### Calculated ionisation energy, band gap and mean nearest-neighbour distance of films that contain tellurium

The table lists the ionisation energy, band gap and mean nearest-neighbour distance of 7 films that contain tellurium, calculated with r2SCAN in the unnamed plane-wave code.

| crystal | crystal structure | film | ionisation energy (eV) | band gap (eV) | mean nearest-neighbour distance (Å) |
|---|---|---|---|---|---|
| ZnBeTe2(110) | I-42d | 4.1 Å | 5.8 | 3.03 | 2.4162 |
| CdTe(10-10) | wurtzite | 4.0 Å | 5.6 | 2.16 | 2.7681 |
| Ga2In2Te5S(010) | Cm | 4.2 Å | 5.8 | 1.61 | 2.5627 |
| Zn4CdTeSe4(010) | Imm2 | 8.2 Å | 5.2 | 1.52 | 2.4554 |
| Sn2Te5(010) | C2/m | 4.3 Å | 5.1 | 1.20 | 2.7773 |
| BaMo3Te3(0001) | P6_3/m | 4.6 Å | 4.8 | 1.13 | 2.7446 |
| Hg2Pb3Te5(11-20) | – | 11 Å, Hg at the surface | 5.0 | 0.63 | 3.0209 |

With 3.0209 Å, Hg2Pb3Te5(11-20) has the largest mean nearest-neighbour distance of all, while the mean nearest-neighbour distance of ZnBeTe2(110), 2.4162 Å, is the smallest in the table. Crystals with a larger mean nearest-neighbour distance tend to have a smaller band gap, though not without exception. Compare CdTe(10-10) and Zn4CdTeSe4(010): the first has the larger mean nearest-neighbour distance, 2.7681 Å against 2.4554 Å, but its band gap is larger, 2.16 eV against 1.52 eV.